# Comparing band gaps in crystals of space group C2/m

The table below collects the band gaps for 8 crystals of space group C2/m, computed with GLLB-SC in GPAW. Just so it's clear where the structures come from, they had been relaxed with PBE beforehand, not with the method used for these values. One column doesn't come from the calculations at all. The mean atomic mass follows directly from each formula.

```
crystal   mean atomic mass (u)  band gap (eV)
Bi4PClO4                  96.6          1.365
Sc3InN4                   38.2          2.583
Al2Se3                    58.2          2.241
GaInO3                    46.5          3.645
TaVO5                     44.6          3.059
HgPtSe2                  138.4          2.066
Y6ScGaN8                  47.5          1.853
Zr3SiO8                   35.8          5.167
```

- If we look down the band gap column, Zr3SiO8 has the largest band gap, 5.167 eV, while Bi4PClO4 has the smallest band gap, 1.365 eV.
- On the whole, band gap and mean atomic mass pull in opposite directions, in the sense that crystals whose band gap is larger mostly have a lower mean atomic mass.
- One exception is GaInO3 against Sc3InN4: GaInO3 has the larger band gap (3.645 eV against 2.583 eV), yet its mean atomic mass is higher, 46.5 u against 38.2 u.
- On average, the 4 crystals that contain oxygen come to a band gap of 3.309 eV, while the remaining crystals average 2.186 eV.